**Results for crystals that contain silver: mean nearest-neighbour distance and density**

The table lists mean nearest-neighbour distance and density for 12 crystals that contain silver. All values were calculated with PBEsol in Quantum ESPRESSO.

```
crystal              mean nearest-neighbour distance (Å)  density (g/cm³)
KLiAgI3 (Pmm2)                                     2.908              4.3
In5AgS8 (F-43m)                                    2.510              4.9
Ag2Te (P2_1/c)                                     2.828              8.7
MgSc2AlAg4 (P4/nmm)                                2.830              6.7
MgZn2Ag (Heusler)                                  2.731              7.0
Ag2O (Pn-3m)                                       2.042              7.3
InNi2Ag (P-6m2)                                    2.555              8.9
Cu2AgPSe4 (I-42m)                                  2.342              5.7
SrAg3AuSb2 (R3m)                                   2.856              9.0
AgTcO4 (I4_1/a)                                    1.852              5.7
MgScAg2 (Heusler)                                  2.881              6.4
InAgS2 (P-4m2)                                     2.488              5.0
```

SrAg3AuSb2 has the highest density in the table, at 9.0 g/cm³. KLiAgI3 has the lowest, at 4.3 g/cm³. Knowing the density of a crystal here says little about its mean nearest-neighbour distance.